Here we look at 13 crystals with the Heusler structure. Their lattice parameter a and density, given in the table, come from calculations with SevenNet-0 carried out in SevenNet 0.13.0. The mean atomic mass is fixed by the formula, so it is not among the calculated results.

\begin{tabular}{lrrr}
\hline
crystal & a (Å) & mean atomic mass (u) & density (g/cm³) \\
\hline
MgCo2Si & 5.71 & 42.56 & 6.07 \\
ZnCo2Ge & 5.75 & 63.97 & 8.96 \\
TiFe2Sn & 6.04 & 69.57 & 8.39 \\
VCo2Sn & 6.02 & 71.88 & 8.73 \\
LiRh2As & 5.94 & 71.92 & 9.11 \\
MnNi2Sb & 6.05 & 73.52 & 8.83 \\
Ru2SiGe & 5.99 & 75.71 & 9.34 \\
Fe2RuPb & 6.25 & 104.99 & 11.43 \\
TiTaRu2 & 6.27 & 107.74 & 11.64 \\
CoW2Mo & 6.19 & 130.64 & 14.60 \\
NaTl2Bi & 7.96 & 160.18 & 8.43 \\
KTl2Bi & 8.17 & 164.21 & 8.00 \\
RbTl2Bi & 8.28 & 175.80 & 8.24 \\
\hline
\end{tabular}

The lattice parameter a ranges from 5.71 Å for MgCo2Si up to 8.28 Å for RbTl2Bi. As a rule, though not without exceptions, a larger lattice parameter a goes together with a higher mean atomic mass in this table. One exception is TiFe2Sn compared with LiRh2As. Its lattice parameter a of 6.04 Å exceeds the 5.94 Å of LiRh2As, while its mean atomic mass of 69.57 u is lower than the 71.92 u of LiRh2As. Averaging the lattice parameter a over the 3 crystals that contain bismuth gives 8.14 Å, compared with 6.02 Å for the rest.